Calculated values of volume per atom and density follow for 16 crystals of space group P6/mmm that contain palladium. Method: PBE. Program: the unnamed code. Mean atomic mass is not a calculated result. It follows from the formula.

```
crystal,volume per atom (Å³),density (g/cm³),mean atomic mass (u)
PdIr3B,17.27,13.34,139
Pd2S,16.02,8.46,82
CaLu2Pd3C3,22.49,6.12,83
Ga2PdS3,29.39,3.22,57
Ca2Pd,24.82,4.16,62
AuPd2,16.43,13.80,137
LuPdO2,16.71,7.79,78
PdPt2,16.73,16.43,166
NbPdSe3,27.48,5.27,87
Pd2F,14.69,8.73,77
Pd4B,17.30,8.38,87
ZrPdSi4,26.75,3.21,52
Pd4Os,18.65,10.97,123
Al3Pd,20.96,3.71,47
PdB3,8.91,6.47,35
Zr2Pd2Se,27.34,5.76,95
```

Of the crystals listed, Ga2PdS3 has the largest volume per atom (29.39 Å³). The smallest belongs to PdB3 (8.91 Å³). A higher density tends to go with a smaller volume per atom, though not in every case. Not every pair follows the tendency. PdIr3B has a higher density than PdB3 (13.34 g/cm³ and 6.47 g/cm³), but its volume per atom is larger (17.27 Å³ and 8.91 Å³). The atoms of PdIr3B take up more room than those of PdB3, yet PdIr3B is denser. The reason is mass. Its atoms average 139 u, against 35 u for PdB3, and density is mean atomic mass divided by volume per atom.